This exercise uses 10 crystals that contain selenium. Their density, mean nearest-neighbour distance and band gap come from calculations with HSE06 in the unnamed code. The mean atomic mass was worked out from the formula. It is not a result of the calculations. A calculation like this does not show that a crystal can be made. Some of these crystals exist only on paper.

```
crystal     structure  density (g/cm³)  mean nearest-neighbour distance (Å)  band gap (eV)  mean atomic mass (u)
AlWSe4           Cmmm             6.51                               2.4682            0.0                    88
Zr5Se4           I4/m             6.50                               2.7593            0.0                    86
PdSe2            Pa-3             7.34                               2.4428            0.0                    88
ZnHg3Se4           Cm             7.34                               2.5740            0.3                   123
SnPb3Se4         C2/m             7.60                               3.0441            0.5                   132
ZnCu2GeSe4        I-4             5.45                               2.4119            1.2                    73
MgCu2SiSe4      I-42m             4.62                               2.3667            2.0                    62
Cu8SeO3         F-43m             5.63                               1.9061            2.1                    53
Al2Ag2Se3S         C2             4.68                               2.3930            2.5                    67
Mg2CdSeS2      Cmc2_1             3.41                               2.4891            3.4                    51
```

The density ranges from 3.41 g/cm³ for Mg2CdSeS2 to 7.60 g/cm³ for SnPb3Se4. There is a trend. A higher density tends to go with a higher mean atomic mass. Cu8SeO3 has a higher density than Al2Ag2Se3S (5.63 g/cm³ against 4.68 g/cm³). Yet its mean atomic mass is lower: 53 u against 67 u. Why is Al2Ag2Se3S less dense than Cu8SeO3, although its atoms are heavier? Its atoms take up more room: 23.89 Å³ per atom against 15.62 Å³. Density is the mean atomic mass divided by the volume per atom, so this explains the result.